Crystals of space group F-43m that contain fluorine: calculated refractive index, static permittivity and lattice parameter a

The refractive index, static permittivity and lattice parameter a reported here for 7 crystals of space group F-43m that contain fluorine are calculated values. I obtained them with PBEsol, as implemented in VASP, and list them in the table.

| crystal | long-wavelength refractive index | static relative permittivity | a (Å) |
|---|---|---|---|
| CsKPdF6 | 1.53 | 11.35 | 8.67 |
| CsKSiF6 | 1.40 | 9.01 | 8.55 |
| TlAgGeF6 | 1.66 | 11.03 | 8.45 |
| RbKAlAgF6 | 1.52 | 10.20 | 8.42 |
| NaTlGeF6 | 1.53 | 8.19 | 8.28 |
| KNaGeF6 | 1.38 | 5.25 | 8.16 |
| LiTlGeF6 | 1.59 | 15.92 | 8.00 |

In this set, the lattice parameter a is largest for CsKPdF6 and smallest for LiTlGeF6, at 8.67 Å and 8.00 Å respectively. The static permittivities and lattice parameters a in the table do not vary together in any evident manner. The mean lattice parameter a is 8.22 Å among the 4 crystals that contain germanium and 8.55 Å among those that do not.